### Computed mean nearest-neighbour distance, work function and surface energy of selected films with (100) faces

Below are the mean nearest-neighbour distance, work function and surface energy of 9 films with (100) faces. They were calculated, not measured. The method was PBE, and the program was VASP.

```json
[
  {"crystal": "LuNi2B2C(100)", "crystal structure": "I4/mmm", "film": "6.9 Å", "mean nearest-neighbour distance (Å)": 1.8272, "work function (eV)": 4.282, "surface energy (J/m²)": 2.227},
  {"crystal": "Sc3In2N5(100)", "crystal structure": "C2/m", "film": "18.7 Å", "mean nearest-neighbour distance (Å)": 2.2138, "work function (eV)": 5.048, "surface energy (J/m²)": 2.145},
  {"crystal": "Co2ReWP2(100)", "crystal structure": "Pmn2_1", "film": "7.6 Å", "mean nearest-neighbour distance (Å)": 2.2686, "work function (eV)": 4.953, "surface energy (J/m²)": 2.364},
  {"crystal": "PtSi(100)", "crystal structure": "Pnma", "film": "5.7 Å", "mean nearest-neighbour distance (Å)": 2.3865, "work function (eV)": 5.064, "surface energy (J/m²)": 1.423},
  {"crystal": "CoNiPd(100)", "crystal structure": "I4mm", "film": "6.6 Å", "mean nearest-neighbour distance (Å)": 2.4443, "work function (eV)": 4.450, "surface energy (J/m²)": 1.913},
  {"crystal": "PtIr(100)", "crystal structure": "C2/m", "film": "13.5 Å", "mean nearest-neighbour distance (Å)": 2.6934, "work function (eV)": 5.563, "surface energy (J/m²)": 1.825},
  {"crystal": "TiGaSb(100)", "crystal structure": "Fdd2", "film": "6.7 Å", "mean nearest-neighbour distance (Å)": 2.7023, "work function (eV)": 4.127, "surface energy (J/m²)": 1.143},
  {"crystal": "InAg(100)", "crystal structure": "C2/m", "film": "12.2 Å", "mean nearest-neighbour distance (Å)": 2.9703, "work function (eV)": 4.056, "surface energy (J/m²)": 0.433},
  {"crystal": "InBi(100)", "crystal structure": "P4/nmm", "film": "12.4 Å", "mean nearest-neighbour distance (Å)": 3.2251, "work function (eV)": 4.004, "surface energy (J/m²)": 0.398}
]
```

In most pairs of crystals, the one with the larger mean nearest-neighbour distance has the lower surface energy. Co2ReWP2(100) does not fit this pattern when set beside LuNi2B2C(100). Its mean nearest-neighbour distance is larger, 2.2686 Å against 1.8272 Å. Its surface energy is higher, 2.364 J/m² against 2.227 J/m². The mean surface energy is 0.992 J/m² for the 3 crystals that contain indium. For the rest it is 1.816 J/m².